Minimum direct gap, effective electron mass, volume per atom and density of crystals that contain germanium

The table lists the minimum direct gap, effective electron mass, volume per atom and density of 11 crystals that contain germanium, all calculated with PBEsol in VASP.

| crystal | minimum direct gap (eV) | electron mass (mₑ) | volume per atom (Å³) | density (g/cm³) |
|---|---|---|---|---|
| ZnCu2GeS4 (I-42m) | 0.440 | 0.112 | 18.2 | 4.486 |
| Zr2HfGeO8 (Amm2) | 2.540 | 0.604 | 10.8 | 7.182 |
| Cs2GeF6 (Fm-3m) | 6.288 | 0.636 | 19.8 | 4.225 |
| ZnCdGePbO6 (R3) | 0.641 | 0.138 | 11.9 | 7.748 |
| ScGeSe2I (I-4m2) | 0.854 | 0.207 | 29.4 | 4.545 |
| HfGeO4 (F-43m) | 4.646 | 0.733 | 25.1 | 3.470 |
| ZrHf2GeO8 (P-42m) | 3.986 | 1.433 | 10.5 | 8.512 |
| LaTaGe2O6 (C2/m) | 2.388 | 0.540 | 14.7 | 6.330 |
| HfSi2GeO8 (Pmmm) | 1.754 | 0.522 | 9.5 | 6.335 |
| La2MgGeO6 (R-3) | 4.556 | 2.238 | 11.6 | 6.728 |
| Si3Ge2PbN8 (Pm) | 1.465 | 0.435 | 12.1 | 5.375 |

The volume per atom ranges from 9.5 Å³ for HfSi2GeO8 to 29.4 Å³ for ScGeSe2I. On the whole, the density is lower where the volume per atom is larger.

An exception is ZnCdGePbO6: its volume per atom is larger than that of HfSi2GeO8 (11.9 Å³ against 9.5 Å³), yet its density is higher (7.748 g/cm³ against 6.335 g/cm³). Because the atoms of ZnCdGePbO6 are heavier on average than those of HfSi2GeO8, at 55.4 u compared with 36.3 u, ZnCdGePbO6 is the denser of the two in spite of its larger volume per atom. With nearly equal volume per atom, 11.9 Å³ for ZnCdGePbO6 and 12.1 Å³ for Si3Ge2PbN8, the two crystals differ clearly in density: 7.748 g/cm³ against 5.375 g/cm³.